**Crystals of space group Pm: mean nearest-neighbour distance and band gap**

Here we look at 13 crystals of space group Pm. Their mean nearest-neighbour distance and band gap were calculated in Quantum ESPRESSO with rev-vdW-DF2, and the table below shows the results.

```
crystal      mean nearest-neighbour distance (Å)  band gap (eV)
SnPbI2Br2                                  3.096           1.70
AlBN2                                      1.537           1.59
W2Se3S                                     2.481           0.96
GeSnPb2S4                                  2.585           0.73
ZrSeS2                                     2.410           0.69
Ge4TeSe3                                   2.602           0.46
Ga3SbTe4Se2                                2.652           0.31
Mo4Te4Se3S                                 2.580           0.29
Ge3PbTe2SeS                                2.620           0.26
Mo4Te3Se3S2                                2.568           0.00
MgPbSeS                                    2.735           0.00
HfPtTe2S2                                  2.552           0.00
YVS6                                       2.294           0.00
```

A plot of the mean nearest-neighbour distance against the band gap would show the points scattered without a clear trend.